Calculated values for crystals that contain iron: degree of spin polarisation near the Fermi level and maximum atomic spin moment

Each of the 8 crystals that contain iron in the table has been treated with LDA in SIESTA 5.4.2, and the degree of spin polarisation near the Fermi level and maximum atomic spin moment given there are the results of these calculations. The crystal structures had been relaxed beforehand with PBE.

| crystal | degree of spin polarisation (%) | max. spin moment of an atom (μB) |
|---|---|---|
| FeAuP (P-62m) | 40.05 | 2.5 |
| Fe2Co2Pd3 (I4mm) | 66.72 | 2.9 |
| FeCoPd2 (Pmm2) | 68.92 | 2.9 |
| FeCo (Cmmm) | 65.89 | 2.6 |
| Fe2O3 (R-3c) | 86.06 | 1.0 |
| FeCo3B2 (Fmm2) | 49.45 | 2.0 |
| FeSb (NiAs type) | 46.62 | 1.4 |
| Fe2NiNO (I4mm) | 54.16 | 3.4 |

Of the crystals listed, Fe2O3 has the highest degree of spin polarisation near the Fermi level, at 86.06 %, and FeAuP the lowest, at 40.05 %. Ordering the crystals by maximum atomic spin moment does not bring any clear order into their values of degree of spin polarisation near the Fermi level.